Sheets that contain sulfur: electron affinity, band gap and ionisation energy

The table below lists the electron affinity, band gap and ionisation energy of 6 sheets that contain sulfur, all calculated with r2SCAN+rVV10 in VASP.

<table>
<tr><th>crystal</th><th>form</th><th>electron affinity (eV)</th><th>band gap (eV)</th><th>ionisation energy (eV)</th></tr>
<tr><td>Ge2Sb2S5</td><td>parallel, S over a deeper S</td><td>4.790</td><td>0.64</td><td>5.42</td></tr>
<tr><td>Sb4Se3S3</td><td>2 layers</td><td>4.931</td><td>0.75</td><td>5.68</td></tr>
<tr><td>PdS2</td><td>single layer</td><td>4.310</td><td>1.42</td><td>5.73</td></tr>
<tr><td>CrPS4</td><td>2 layers</td><td>4.762</td><td>1.34</td><td>6.10</td></tr>
<tr><td>Al2SeS</td><td>single layer</td><td>3.882</td><td>2.33</td><td>6.21</td></tr>
<tr><td>ZrSnS4</td><td>single layer</td><td>6.269</td><td>0.64</td><td>6.91</td></tr>
</table>

There is a tendency for a larger band gap to go with a smaller electron affinity. It is a tendency, not a strict rule. The tendency does not hold for Sb4Se3S3 and Ge2Sb2S5. Although Sb4Se3S3 has a larger band gap (0.75 eV against 0.64 eV), its electron affinity (4.931 eV) is larger than that of Ge2Sb2S5 (4.790 eV).